**Minimum direct gaps in a set of crystals of two elements**

Here we have calculated the minimum direct gaps for 9 crystals of two elements, using HSE06 as the method and VASP as the program, and collected the results in a table. It is important to know that the atomic positions and cell shapes came from an earlier relaxation with PBEsol. One column needs no calculation at all: the mean atomic mass comes straight from the formula of each crystal.

```
crystal,structure,minimum direct gap (eV),mean atomic mass (u)
ZrSe2,P4_2/nmc,1.253,83.06
SiGe5,P2/m,1.143,65.21
Cd3P2,P4_2/nmc,0.757,79.84
RuAs2,Pnnm,1.420,83.64
PtO,P4_2/mmc,0.996,105.54
MgTe,wurtzite,3.290,75.95
SiGe,Pm,1.221,50.36
AlAs,Pa-3,0.995,50.95
Li3Sb,Fm-3m,3.253,35.65
```

It is worth checking whether the minimum direct gap and the mean atomic mass are related, but in this table there is no clear connection between them. If we sort the table by minimum direct gap, MgTe comes out on top with 3.290 eV, and Cd3P2 sits at the bottom with 0.757 eV.